Table of median optical transition energies for crystals of space group P-3m1

Below are 6 crystals of space group P-3m1. The median optical transition energies in the table come from PBEsol calculations run in GPAW 26.7.0. The mean atomic mass is not a calculated result. It follows directly from the chemical formula.

| crystal | median optical transition energy (eV) | mean atomic mass (u) |
|---|---|---|
| Y2Se3 | 4.295 | 82.9 |
| CaAg2S2 | 4.663 | 64.0 |
| Ba3As2S8 | 5.557 | 62.9 |
| Ba3P2S8 | 5.982 | 56.2 |
| Mg4ZnHgO6 | 7.386 | 38.3 |
| Mg4ZnCdO6 | 9.119 | 30.9 |

Mg4ZnCdO6 has the highest median optical transition energy in the table at 9.119 eV, and Y2Se3 the lowest median optical transition energy at 4.295 eV. If you rank the rows by mean atomic mass, the median optical transition energy comes out in exactly the opposite order. For the 3 crystals that contain sulfur, the mean median optical transition energy comes to 5.401 eV, compared with 6.933 eV for all other entries.